**Calculated change in volume per atom, distance to the site's neighbours and substitution energy in point defects in crystals that contain sulfur**

Calculated change in volume per atom, distance to the site's neighbours and substitution energy are given here for 9 point defects in crystals that contain sulfur. The method is PBEsol, and the program is the unnamed code.

```json
[
  {"crystal": "Nb3S4", "crystal structure": "P6_3/m", "defect": "Te-doped, cell of 28 atoms", "change in volume (%)": 3.753, "mean distance to neighbours (Å)": 2.745, "substitution energy (eV)": 2.6},
  {"crystal": "Ag2HgSnSe2S2", "crystal structure": "C2", "defect": "Br-doped, cell of 32 atoms", "change in volume (%)": 2.200, "mean distance to neighbours (Å)": 2.870, "substitution energy (eV)": 0.1},
  {"crystal": "Co2CuS4", "crystal structure": "spinel", "defect": "Ga-doped, cell of 28 atoms", "change in volume (%)": 1.766, "mean distance to neighbours (Å)": 2.294, "substitution energy (eV)": -0.6},
  {"crystal": "CuInS2", "crystal structure": "I-42d", "defect": "Ir-doped, cell of 32 atoms", "change in volume (%)": 0.836, "mean distance to neighbours (Å)": 2.275, "substitution energy (eV)": 2.6},
  {"crystal": "HgS", "crystal structure": "zinc blende", "defect": "As-doped, cell of 54 atoms", "change in volume (%)": 0.447, "mean distance to neighbours (Å)": 2.489, "substitution energy (eV)": 1.4},
  {"crystal": "Cd3SeS2", "crystal structure": "Cm", "defect": "As-doped, cell of 36 atoms", "change in volume (%)": -0.210, "mean distance to neighbours (Å)": 2.574, "substitution energy (eV)": 2.1},
  {"crystal": "Cu3AsS4", "crystal structure": "I-42m", "defect": "P-doped, cell of 32 atoms", "change in volume (%)": -1.465, "mean distance to neighbours (Å)": 2.117, "substitution energy (eV)": -0.6},
  {"crystal": "KY2CuS4", "crystal structure": "Cmcm", "defect": "N-doped, cell of 32 atoms", "change in volume (%)": -2.552, "mean distance to neighbours (Å)": 2.450, "substitution energy (eV)": 3.6},
  {"crystal": "CuAsS", "crystal structure": "Pnma", "defect": "N-doped, cell of 24 atoms", "change in volume (%)": -3.708, "mean distance to neighbours (Å)": 1.917, "substitution energy (eV)": 1.7}
]
```

At 2.870 Å, Br-doped Ag2HgSnSe2S2 has the largest distance to the site's neighbours in the table. At the other end stands N-doped CuAsS, with 1.917 Å. A larger change in volume per atom mostly goes with a larger distance to the site's neighbours. This is a tendency, not a strict rule. The tendency fails for Ga-doped Co2CuS4 and As-doped Cd3SeS2. The change in volume per atom is 1.766 % for Ga-doped Co2CuS4 and -0.210 % for As-doped Cd3SeS2. The distance to the site's neighbours is 2.294 Å for Ga-doped Co2CuS4 and 2.574 Å for As-doped Cd3SeS2, so that of Ga-doped Co2CuS4 is smaller. Ir-doped CuInS2 and N-doped KY2CuS4 form another exception. Ir-doped CuInS2 has the larger change in volume per atom of the two, at 0.836 % against -2.552 %. Its distance to the site's neighbours, however, is smaller than that of N-doped KY2CuS4, at 2.275 Å against 2.450 Å. Crystals that contain copper number 5. Their distance to the site's neighbours averages 2.211 Å. The rest average 2.670 Å. The defects are neutral. Their energies refer to atoms exchanged with the pure elements.